### Density and volume per atom of crystals of three elements

The table below collects the density and volume per atom for 15 crystals of three elements, computed with r2SCAN in the unnamed plane-wave code. The mean atomic mass column isn't a calculated result, since it simply follows from the formula.

\begin{tabular}{lrrrr}
\hline
crystal & structure & density (g/cm³) & mean atomic mass (u) & volume per atom (Å³) \\
\hline
Lu2SO2 & Ima2 & 8.4 & 83 & 16.325 \\
NiSb2O6 & P-31m & 6.5 & 44 & 11.378 \\
BaBiO3 & C2/m & 7.9 & 79 & 16.570 \\
La2BiO2 & I4/mmm & 7.3 & 104 & 23.678 \\
Zr3HfSe8 & P-4m2 & 6.2 & 90 & 24.049 \\
Y4P2Te3 & P-43m & 4.0 & 89 & 37.139 \\
Ti2RuC & P6\_3/mmc & 6.9 & 52 & 12.579 \\
Al3InP4 & Amm2 & 3.1 & 40 & 21.746 \\
Ta6C2N & P312 & 15.2 & 125 & 13.602 \\
In4SbP3 & Cm & 5.0 & 84 & 27.908 \\
BaPbO3 & Imma & 8.3 & 79 & 15.788 \\
AlRu8W3 & R3m & 13.0 & 116 & 14.796 \\
CaCu2Sn2 & P4/nmm & 6.4 & 81 & 20.956 \\
Hf2CN & P-3m1 & 13.1 & 96 & 12.094 \\
Al4CoPt3 & R3 & 11.2 & 94 & 13.919 \\
\hline
\end{tabular}

If we look down the volume per atom column, Y4P2Te3 has the largest volume per atom, 37.139 Å³, while NiSb2O6 has the smallest volume per atom, 11.378 Å³. There's a trend here: go to a larger volume per atom and the density tends to be lower.

Not every pair fits. With 16.325 Å³, Lu2SO2 has a larger volume per atom than NiSb2O6 (11.378 Å³), and still its density of 8.4 g/cm³ is higher than that of NiSb2O6, 6.5 g/cm³. The larger volume per atom of Lu2SO2 would push its density down, but its atoms are heavier on average, 83 u against 44 u for NiSb2O6. Density is mean atomic mass over volume per atom, so Lu2SO2 ends up denser. The 3 crystals that contain phosphorus have a mean volume per atom of 28.931 Å³, and the rest a mean of 16.311 Å³.